The table lists change in volume per atom and distance to the site's neighbours for 14 point defects in crystals that contain niobium, calculated with SevenNet-0 in SevenNet.

<table>
<tr><th>crystal</th><th>crystal structure</th><th>defect</th><th>change in volume (%)</th><th>mean distance to neighbours (Å)</th></tr>
<tr><td>Nb4O5</td><td>P4_2/nmc</td><td>10% N</td><td>0.3</td><td>2.13</td></tr>
<tr><td>Li2TaNbO6</td><td>R-3</td><td>W-doped, cell of 40 atoms</td><td>-0.2</td><td>1.97</td></tr>
<tr><td>NaNbSe2</td><td>P6_3/mmc</td><td>25% Ba, +1.2% biaxial strain in the (0001) plane</td><td>2.6</td><td>3.22</td></tr>
<tr><td>TaNb5C6</td><td>R32</td><td>O-doped, cell of 24 atoms</td><td>0.0</td><td>2.23</td></tr>
<tr><td>TiNbCN</td><td>P3m1</td><td>Mo-doped, cell of 36 atoms</td><td>0.2</td><td>2.19</td></tr>
<tr><td>LiNbO3</td><td>R3c</td><td>Na-doped, cell of 40 atoms</td><td>2.0</td><td>2.34</td></tr>
<tr><td>Nb3Pb</td><td>Pm-3n</td><td>25% In</td><td>-0.6</td><td>3.02</td></tr>
<tr><td>Hf2Ta3NbC6</td><td>Pm</td><td>B-doped, cell of 24 atoms</td><td>0.9</td><td>2.31</td></tr>
<tr><td>TaNb2N3</td><td>P-6m2</td><td>Se-doped, cell of 24 atoms</td><td>5.0</td><td>2.45</td></tr>
<tr><td>TaNbO5</td><td>Pmm2</td><td>5% N</td><td>0.8</td><td>2.06</td></tr>
<tr><td>TaNb3Co8</td><td>R3m</td><td>12.5% Fe</td><td>0.4</td><td>2.37</td></tr>
<tr><td>TaNbCo4</td><td>F-43m</td><td>Ti-doped, cell of 24 atoms</td><td>-0.4</td><td>2.82</td></tr>
<tr><td>Nb3Au2</td><td>I4/mmm</td><td>Pt-doped, cell of 25 atoms</td><td>-0.5</td><td>3.05</td></tr>
<tr><td>TiNbSi2</td><td>Immm</td><td>25% As, +0.5% biaxial strain in the (001) plane</td><td>-0.3</td><td>2.81</td></tr>
</table>

Of all entries, NaNbSe2 with 25% Ba has the largest distance to the site's neighbours, 3.22 Å, and W-doped Li2TaNbO6 the smallest, 1.97 Å. Sorting the entries by distance to the site's neighbours does not produce any recognizable order in change in volume per atom. Of the crystals in the table, 4 contain oxygen. Their mean distance to the site's neighbours is 2.12 Å, compared with 2.65 Å for the others.